## Table of crystals that contain germanium with shear modulus and maximum zone-centre phonon frequency without LO shift

The table lists the shear modulus and maximum zone-centre phonon frequency without LO shift of 11 crystals that contain germanium. All values were calculated with MACE-MPA-0 in MACE.

```json
[
  {"crystal": "LaMn2Ge2C (P4/mmm)", "shear modulus (GPa)": 56.61, "max. phonon at Γ, no LO shift (cm⁻¹)": 421.62},
  {"crystal": "NiSiGe (half-Heusler)", "shear modulus (GPa)": 36.49, "max. phonon at Γ, no LO shift (cm⁻¹)": 252.23},
  {"crystal": "Ca3GeS (Pnma)", "shear modulus (GPa)": 19.33, "max. phonon at Γ, no LO shift (cm⁻¹)": 247.56},
  {"crystal": "Si5Ge6Pb (Cm)", "shear modulus (GPa)": 32.55, "max. phonon at Γ, no LO shift (cm⁻¹)": 319.04},
  {"crystal": "HfNb3Si3Ge (Pm)", "shear modulus (GPa)": 86.56, "max. phonon at Γ, no LO shift (cm⁻¹)": 398.29},
  {"crystal": "TaMoSi2Ge2 (Amm2)", "shear modulus (GPa)": 130.15, "max. phonon at Γ, no LO shift (cm⁻¹)": 319.81},
  {"crystal": "GeSn6C (Pm)", "shear modulus (GPa)": 13.63, "max. phonon at Γ, no LO shift (cm⁻¹)": 463.30},
  {"crystal": "Ni3PdSiGe (P2_1/m)", "shear modulus (GPa)": 47.13, "max. phonon at Γ, no LO shift (cm⁻¹)": 353.89},
  {"crystal": "TaMo2Si5Ge (Cm)", "shear modulus (GPa)": 151.45, "max. phonon at Γ, no LO shift (cm⁻¹)": 380.95},
  {"crystal": "Si2GeSnC2 (P3m1)", "shear modulus (GPa)": 34.78, "max. phonon at Γ, no LO shift (cm⁻¹)": 725.66},
  {"crystal": "Pd2Pt2SiGe3 (Pm)", "shear modulus (GPa)": 45.79, "max. phonon at Γ, no LO shift (cm⁻¹)": 325.50}
]
```

In this table the shear modulus and the maximum zone-centre phonon frequency without LO shift show no clear relation. 3 crystals in the table contain carbon. Their mean maximum zone-centre phonon frequency without LO shift is 536.86 cm⁻¹. The mean for the others is 324.66 cm⁻¹. The maximum zone-centre phonon frequency without LO shift ranges from 247.56 cm⁻¹ for Ca3GeS to 725.66 cm⁻¹ for Si2GeSnC2.